The table lists the densities of states near the Fermi level of 14 crystals of space group P-6m2, calculated with rSCAN in GPAW 26.7.0. The crystal structures were relaxed beforehand with r2SCAN. No calculation is needed for the mean atomic mass: the formula gives it.

\begin{tabular}{lrr}
\hline
crystal & mean atomic mass (u) & DOS within 0.2 eV of the Fermi level (states/eV per atom) \\
\hline
CuAu2Sn & 144 & 0.332 \\
BaAlPb & 124 & 0.489 \\
BaAlSn & 94 & 0.454 \\
TaCo6W & 90 & 0.891 \\
Ba2Cu2AsP & 85 & 0.106 \\
Ni4PtGe & 84 & 1.173 \\
BaAlGe & 79 & 0.467 \\
TaNbCo6 & 78 & 0.828 \\
TaVCo6 & 73 & 0.784 \\
TiMoGe2 & 72 & 0.571 \\
BaAlSi & 64 & 0.466 \\
Ni4SiGe & 56 & 0.566 \\
Na2SnPbO4 & 54 & 0.084 \\
BeSiN2 & 16 & 0.074 \\
\hline
\end{tabular}

These data show no clear trend of mean atomic mass with density of states near the Fermi level. The density of states near the Fermi level is highest for Ni4PtGe, at 1.173 states/eV per atom, and lowest for BeSiN2, at 0.074 states/eV per atom. Averaged over the 3 crystals that contain cobalt, the density of states near the Fermi level is 0.834 states/eV per atom, against 0.435 states/eV per atom for the remainder.